For 12 films that contain aluminium, the table gives the electron affinity, ionisation energy and band gap as calculated with PBE in CP2K. The structures entering these calculations are those obtained earlier by relaxation with PBEsol.

\begin{tabular}{lrrrrr}
\hline
crystal & crystal structure & film & electron affinity (eV) & ionisation energy (eV) & band gap (eV) \\
\hline
AlN(110) & zinc blende & 7.7 Å & 3.21 & 5.5 & 2.3 \\
AlGaO3(001) & C2/m & 11.1 Å & 4.89 & 6.8 & 1.9 \\
Al3In2AsP4(100) & Imm2 & 8.0 Å & 4.27 & 5.7 & 1.4 \\
GaAlAs2(11-20) & P3m1 & 10.0 Å & 3.95 & 5.3 & 1.3 \\
Al5As2P3(110) & – & 10 Å, As at the surface & 4.69 & 5.5 & 0.8 \\
Al2PN(11-20) & R3m & 10.3 Å & 4.20 & 5.0 & 0.8 \\
AlGaInP3(110) & C222\_1 & 15.9 Å & 4.49 & 5.2 & 0.7 \\
Al4InAs3P2(11-20) & R3m & 6.0 Å & 5.09 & 5.4 & 0.3 \\
Al5InN6(010) & C2/m & 8.9 Å & 4.26 & 4.6 & 0.3 \\
AlAuS3(010) & Cc & 22.5 Å & 5.82 & 6.1 & 0.3 \\
Sc3AlN4(11-20) & R-3m & 7.8 Å & 3.12 & 3.3 & 0.2 \\
AlGa2Bi3(100) & I-4m2 & 9.0 Å & 3.92 & 4.1 & 0.2 \\
\hline
\end{tabular}

Crystals with a higher ionisation energy tend to have a larger electron affinity as well, though not without exception. Compare AlN(110) and Al5InN6(010): the first has the higher ionisation energy, 5.5 eV against 4.6 eV, but its electron affinity is smaller, 3.21 eV against 4.26 eV.